# Crystals that contain vanadium: density of states near the Fermi level, formation energy and volume per atom

For 8 crystals that contain vanadium I calculated density of states near the Fermi level, formation energy and volume per atom with BLYP. The runs were done in VASP 6.6.1, and the results are in the table. Unlike the other columns, mean atomic mass follows from the formula and was not calculated.

```
crystal,structure,mean atomic mass (u),DOS within 0.2 eV of the Fermi level (states/eV per atom),formation energy (eV/atom),volume per atom (Å³)
V4N,Pm-3m,44,1.396,-0.423,12.56
Zr3VC4,Cmmm,47,0.393,-0.783,12.48
V2CrFe,Heusler,52,0.644,-0.160,12.39
V2FeMo,Heusler,63,0.737,-0.133,13.58
VRu,CsCl type,76,1.930,-0.224,14.13
V2FeW,Heusler,85,0.696,-0.080,13.73
V3Ir,Pm-3n,86,0.709,-0.509,14.22
VMo7,P4/mmm,90,0.634,-0.057,16.14
```

The largest volume per atom in the table belongs to VMo7 (16.14 Å³), the smallest to V2CrFe (12.39 Å³). Mean atomic mass tends to follow volume per atom: the entries with a larger volume per atom mostly show a higher mean atomic mass. V4N goes against this: its volume per atom is larger than that of V2CrFe (12.56 Å³ against 12.39 Å³), yet its mean atomic mass is lower (44 u against 52 u).